**Crystals that contain antimony, calculated band gaps**

The table below lists band gaps for 10 crystals that contain antimony, calculated with HSE06 in VASP. Geometries come from an earlier relaxation with r2SCAN. Mean atomic mass comes directly from the chemical formula, not from the calculations.

```
crystal       structure  band gap (eV)  mean atomic mass (u)
YSb           NiAs type           0.00                 105.3
Nb6AlSb            Pm-3           0.00                  88.3
Y3Sc2InSb6         P3m1           0.00                 100.2
B5SbP2N2            R3m           0.00                  26.6
GaIn2SbAs2        I-4m2           0.24                  95.2
AlIn7Sb2P6           Pm           0.38                  78.8
Sb2SeO2          I4/mmm           0.60                  70.9
SrCd2Sb2          P-3m1           0.64                 111.2
Ge3Sb2Te3Se3         Cm           0.65                  98.3
Cu3SbS4           I-43m           1.38                  55.1
```

Knowing mean atomic mass gives no clear indication of band gap for these crystals. Y3Sc2InSb6 (mean atomic mass 100.2 u, band gap 0.00 eV) and Ge3Sb2Te3Se3 (mean atomic mass 98.3 u, band gap 0.65 eV) match closely in mean atomic mass but not in band gap.